For 7 crystals of three elements, the table gives the elastic constant C33 and formation energy as calculated with AM05 in VASP 6.6.1.

| crystal | structure | C33 (GPa) | formation energy (eV/atom) |
|---|---|---|---|
| SrMgTe2 | P4/mmm | 85.1 | -1.12 |
| HfTaC2 | P4/mmm | 710.7 | -0.85 |
| HfNbC2 | P4/mmm | 673.4 | -0.81 |
| TaVC2 | P4/mmm | 762.9 | -0.52 |
| Zn3Te2Se | P3m1 | 97.2 | -0.48 |
| Al3SbAs2 | I-4m2 | 94.4 | -0.26 |
| AlAgTe2 | P3m1 | 120.5 | -0.20 |

- TaVC2 shows the highest elastic constant C33 in the table, at 762.9 GPa, while SrMgTe2 has the lowest, at 85.1 GPa.
- The formation energy does not follow the elastic constant C33 in any clear way here.
- For the 3 crystals that contain carbon, the mean elastic constant C33 is 715.7 GPa. For all others it is 99.3 GPa.